### Table of energy above the bulk, minimum direct gap and electron affinity for single layers

Below are the energy above the bulk, minimum direct gap and electron affinity for 8 single layers. All values were calculated with rev-vdW-DF2 using Quantum ESPRESSO.

```
crystal,energy above the bulk (J/m²),minimum direct gap (eV),electron affinity (eV)
AlTlBr4,0.224,3.07,3.83
TlF,0.224,3.60,2.33
B2O3,0.264,6.00,1.92
Ga2Se5,0.285,1.54,4.15
GePbO2,0.331,2.75,2.46
Bi3SbTe6,0.346,1.13,4.54
BiSb5Te9,0.352,0.96,4.47
GeSn3O4,0.424,2.80,2.84
```

In most cases, a crystal with a larger minimum direct gap has a smaller electron affinity. The tendency does not hold for AlTlBr4 and GePbO2: AlTlBr4 has the larger minimum direct gap, 3.07 eV against 2.75 eV, but a larger electron affinity, 3.83 eV against 2.46 eV. The 3 crystals that contain oxygen have a mean minimum direct gap of 3.85 eV. For the others, the mean is 2.06 eV.